Crystals of three elements: mean nearest-neighbour distance, formation energy and density

This table gives calculated mean nearest-neighbour distance, formation energy and density for 12 crystals of three elements. The method is SevenNet-l3i5, and the calculations were done in SevenNet.

```
crystal   structure  mean nearest-neighbour distance (Å)  formation energy (eV/atom)  density (g/cm³)
Ti3SiO8          C2                               1.7412                      -2.963              1.8
YTiO3      P6_3/mmc                               2.0557                      -3.186              4.7
Mg3Zn2O5       C2/m                               2.1325                      -2.146              4.8
Ni2PtSi6      P-3m1                               2.3517                      -0.388              6.3
AlAgS2        I-42d                               2.3536                      -0.771              3.8
Ga3SbAs2      I-4m2                               2.5318                      -0.259              5.2
TaMn2Al     Heusler                               2.5947                      -0.342              9.8
GdY2Fe9         R3m                               2.5968                      -0.120              7.5
CuAg2Ir9         Pm                               2.6711                       0.102             18.6
AgAuPb8        C222                               3.0095                      -0.005             11.0
CsMnI3     P6_3/mmc                               3.1600                      -1.033              4.5
LiY6Ag        P-6m2                               3.3729                       0.082              4.7
```

In most pairs of crystals, the one with the higher density also has the higher formation energy. TaMn2Al and LiY6Ag go against this. Although TaMn2Al has the higher density of the two (9.8 g/cm³ and 4.7 g/cm³), its formation energy of -0.342 eV/atom is lower than the 0.082 eV/atom of LiY6Ag.

YTiO3 and AlAgS2 form a further exception. For YTiO3 the density is 4.7 g/cm³ and for AlAgS2 it is 3.8 g/cm³, so YTiO3 has the higher density. Even so, the formation energy of YTiO3, -3.186 eV/atom, is lower than that of AlAgS2, -0.771 eV/atom. The density ranges from 1.8 g/cm³ for Ti3SiO8 to 18.6 g/cm³ for CuAg2Ir9.